Computed elastic constant C11, formation energy and band gap for crystals of three elements

Using Quantum ESPRESSO 7.5 with PBEsol, the elastic constant C11, formation energy and band gap were calculated for 16 crystals of three elements, and the results are collected below.

| crystal | structure | C11 (GPa) | formation energy (eV/atom) | band gap (eV) |
|---|---|---|---|---|
| K3BrCl2 | I4/mmm | 28.8 | −1.9477 | 4.68 |
| Ca4PdSe6 | R-3c | 64.7 | −1.4575 | 0.15 |
| Mg3SeS2 | I-4m2 | 83.4 | −1.3450 | 2.85 |
| GaHgO2 | P6_3/mmc | 223.3 | −1.2060 | 0.00 |
| LiTaSe2 | P6_3/mmc | 171.0 | −1.0540 | 0.63 |
| Hf3MoC4 | Pm-3m | 592.1 | −0.7213 | 0.00 |
| CaNi2As2 | I4/mmm | 183.8 | −0.6869 | 0.00 |
| Al2CuRh | P4/mmm | 228.4 | −0.6541 | 0.00 |
| MgZn3Se4 | Pm-3m | 137.2 | −0.6059 | 0.00 |
| BaSrSn | half-Heusler | 46.4 | −0.5863 | 0.24 |
| Al2NiCu | Heusler | 190.1 | −0.4466 | 0.00 |
| Ag3BrCl2 | I4/mmm | 65.0 | −0.4066 | 0.43 |
| ScAlAg2 | Heusler | 124.8 | −0.3756 | 0.00 |
| TaCo2Rh | P4/mmm | 433.7 | −0.3507 | 0.00 |
| MgSiAs2 | I-42d | 98.7 | −0.2862 | 1.06 |
| NaAlSi | P4/nmm | 70.5 | −0.0921 | 0.00 |

As a rule, though not without exception, the crystals with a higher elastic constant C11 show a smaller band gap. LiTaSe2 and NaAlSi run against this tendency. The elastic constant C11 of LiTaSe2 is higher (171.0 GPa against 70.5 GPa), yet its band gap is larger (0.63 eV against 0.00 eV). The comparison of Mg3SeS2 with BaSrSn yields a further exception. Of the two, Mg3SeS2 has the higher elastic constant C11, 83.4 GPa as opposed to 46.4 GPa. Its band gap, however, is larger: 2.85 eV for Mg3SeS2 against 0.24 eV for BaSrSn. Of all entries, the elastic constant C11 is highest for Hf3MoC4, at 592.1 GPa, and lowest for K3BrCl2, at 28.8 GPa.